# Maximum shift of a host atom and density of states near the Fermi level of lanthanum vacancies

The table lists the maximum shift of a host atom and density of states near the Fermi level of 13 lanthanum vacancies, calculated with r2SCAN in VASP.

```
crystal  crystal structure                                      defect  max. shift of a host atom (Å)  DOS within 0.4 eV of the Fermi level (states/eV per atom)
LaH2              fluorite                La vacancy, cell of 47 atoms                           0.31                                                       0.28
La3In           Cu3Au type                La vacancy, cell of 31 atoms                           0.30                                                       1.18
LaCo2B2             I4/mmm                La vacancy, cell of 24 atoms                           0.24                                                       0.39
LaNi2Si               R-3m                La vacancy, cell of 31 atoms                           0.22                                                       0.65
LaIrSi3               I4mm                La vacancy, cell of 24 atoms                           0.14                                                       0.32
LaRhSi3               I4mm                La vacancy, cell of 24 atoms                           0.14                                                       0.33
La3Al11               Immm  La vacancy (site 2 of 2), cell of 27 atoms                           0.11                                                       0.34
LaC2                I4/mmm                La vacancy, cell of 23 atoms                           0.10                                                       0.26
LaMg2          cubic Laves                La vacancy, cell of 23 atoms                           0.06                                                       0.94
LaFeSi              P4/nmm                La vacancy, cell of 23 atoms                           0.05                                                       0.77
LaSb             rock salt                La vacancy, cell of 31 atoms                           0.05                                                       0.34
LaB6                 Pm-3m                La vacancy, cell of 27 atoms                           0.01                                                       0.06
LaSe             rock salt                La vacancy, cell of 31 atoms                           0.01                                                       0.53
```

The highest density of states near the Fermi level belongs to the La vacancy in La3In with 1.18 states/eV per atom, the lowest density of states near the Fermi level to the La vacancy in LaB6 with 0.06 states/eV per atom. Across these crystals, the maximum shift of a host atom varies without a clear dependence on the density of states near the Fermi level.